In this example, 16 crystals of space group R-3m are compared. Their elastic constant C13 and formation energy were calculated with PET-OMat-S, using UPET 0.3.1.

<table>
<tr><th>crystal</th><th>C13 (GPa)</th><th>formation energy (eV/atom)</th></tr>
<tr><td>Lu2BiSb</td><td>43</td><td>−0.8457</td></tr>
<tr><td>V2SiC</td><td>131</td><td>−0.4744</td></tr>
<tr><td>PtSn3Se2S6</td><td>22</td><td>−0.3855</td></tr>
<tr><td>MgGeN2</td><td>47</td><td>−0.3837</td></tr>
<tr><td>Al2PCl</td><td>36</td><td>−0.3707</td></tr>
<tr><td>TiTaSi2</td><td>118</td><td>−0.2791</td></tr>
<tr><td>Ti3Co4Ag</td><td>113</td><td>−0.2579</td></tr>
<tr><td>Hf2W2C3</td><td>158</td><td>−0.2320</td></tr>
<tr><td>Mo2SiC</td><td>189</td><td>−0.1061</td></tr>
<tr><td>CuSbS2</td><td>59</td><td>−0.0953</td></tr>
<tr><td>AuBiS2</td><td>56</td><td>−0.0500</td></tr>
<tr><td>Cu3Rh</td><td>101</td><td>0.0347</td></tr>
<tr><td>TiCdBi2</td><td>41</td><td>0.0845</td></tr>
<tr><td>Fe6CuSn4</td><td>61</td><td>0.1494</td></tr>
<tr><td>Nb2Cu3Ag</td><td>111</td><td>0.2393</td></tr>
<tr><td>Cu5Pt</td><td>106</td><td>0.3255</td></tr>
</table>

The highest formation energy in the table is found for Cu5Pt (0.3255 eV/atom), and the lowest formation energy for Lu2BiSb (−0.8457 eV/atom). From these values, no clear connection between elastic constant C13 and formation energy can be drawn. The table can be split into the 5 crystals that contain copper and the rest. The mean formation energy is 0.1307 eV/atom for the first group and −0.3001 eV/atom for the second.